Calculations were carried out with the unnamed code at the PBEsol level for 6 crystals of two elements. The shortest interatomic distance, volume per atom, c/a ratio and density obtained are listed below.

```
crystal  structure  shortest distance (Å)  volume per atom (Å³)   c/a  density (g/cm³)
Al3Pd2       P-3m1                  2.517                  15.8  1.22             6.18
HfO2      P4_2/nmc                  2.063                  11.0  1.45            10.63
Al2O3          R-3                  1.837                   9.0  2.79             3.76
Mo2N          R-3m                  2.127                  11.7  5.14             9.70
HfO2        rutile                  2.084                  12.5  0.67             9.34
InSe      P6_3/mmc                  2.624                  27.6  4.13             5.83
```

Among the crystals listed, the c/a ratio is largest for Mo2N, at 5.14, and smallest for HfO2 (rutile), at 0.67. No systematic dependence of the shortest interatomic distance on the c/a ratio can be discerned from these data. When the crystals are divided according to whether they contain oxygen, mean c/a ratios of 1.64 (for the 3 that do) and 3.50 (for the others) are found.